The following 11 point defects in crystals that contain antimony were calculated with rev-vdW-DF2 in VASP, and the table gives their distance to the site's neighbours and change in volume per atom.

| crystal | crystal structure | defect | mean distance to neighbours (Å) | change in volume (%) |
|---|---|---|---|---|
| GeSb2S4 | R3m | Br-doped, cell of 28 atoms | 2.9769 | 3.115 |
| InSbTe2Se | R3m | 14.3% Mg | 2.8961 | -1.735 |
| AlGe2SbTe5 | P3m1 | P-doped, cell of 36 atoms | 2.7228 | -2.561 |
| Sb2TeSe2 | R3m | 14.3% Bi | 3.0387 | 0.351 |
| Ge2Sb2Te5 | P-3m1 | 20% I | 3.2239 | 3.317 |
| Sb4Te5Se | R3m | 20% As | 2.7949 | -5.975 |
| GeBiSb3Te7 | P3m1 | 14.3% Br | 3.1725 | 0.947 |
| Sb2Se3 | Pnma | P-doped, cell of 40 atoms | 2.6306 | -0.582 |
| SnSb2Te4 | R-3m | 25% P | 2.7274 | -10.334 |
| BiSbTe3 | P3m1 | 3.7% As | 3.0787 | -1.037 |
| Ge2SbAsTe5 | P3m1 | 20% I | 3.3311 | 5.143 |

- The largest distance to the site's neighbours in the table belongs to Ge2SbAsTe5 with 20% I (3.3311 Å), the smallest to P-doped Sb2Se3 (2.6306 Å).
- A larger change in volume per atom mostly goes with a larger distance to the site's neighbours in this set.
- The tendency does not hold for P-doped Sb2Se3 compared with Sb4Te5Se with 20% As. With a larger change in volume per atom (-0.582 %, against -5.975 % for Sb4Te5Se with 20% As), P-doped Sb2Se3 has a smaller distance to the site's neighbours, 2.6306 Å against 2.7949 Å.